Longitudinal speed of sound, maximum zone-centre phonon frequency without LO shift and Debye temperature of crystals that contain sulfur

I calculated longitudinal speed of sound, maximum zone-centre phonon frequency without LO shift and Debye temperature for 7 crystals that contain sulfur with PBEsol, using the unnamed plane-wave code. The results are collected in the table below.

| crystal | structure | longitudinal speed of sound (km/s) | max. phonon at Γ, no LO shift (cm⁻¹) | elastic Debye temperature (K) |
|---|---|---|---|---|
| Cu3PS4 | I-42m | 5.8 | 458.5 | 383 |
| Mg4TeSe2S | P3m1 | 4.5 | 366.1 | 232 |
| MgNb2S4 | Pnnm | 6.1 | 434.5 | 457 |
| ZnHgSeS | R3m | 3.7 | 294.5 | 208 |
| LaS | rock salt | 5.1 | 267.9 | 317 |
| CsLaS2 | R-3m | 4.0 | 238.4 | 232 |
| Hg6Se5S | R3 | 3.0 | 241.8 | 146 |

The largest value of maximum zone-centre phonon frequency without LO shift in this set, 458.5 cm⁻¹, is that of Cu3PS4. The smallest, 238.4 cm⁻¹, is that of CsLaS2. The maximum zone-centre phonon frequency without LO shift and the longitudinal speed of sound tend to rise together: a higher maximum zone-centre phonon frequency without LO shift usually comes with a higher longitudinal speed of sound. This does not hold for Cu3PS4 and MgNb2S4. Although Cu3PS4 has the higher maximum zone-centre phonon frequency without LO shift (458.5 cm⁻¹ against 434.5 cm⁻¹), its longitudinal speed of sound of 5.8 km/s is lower than that of MgNb2S4, 6.1 km/s.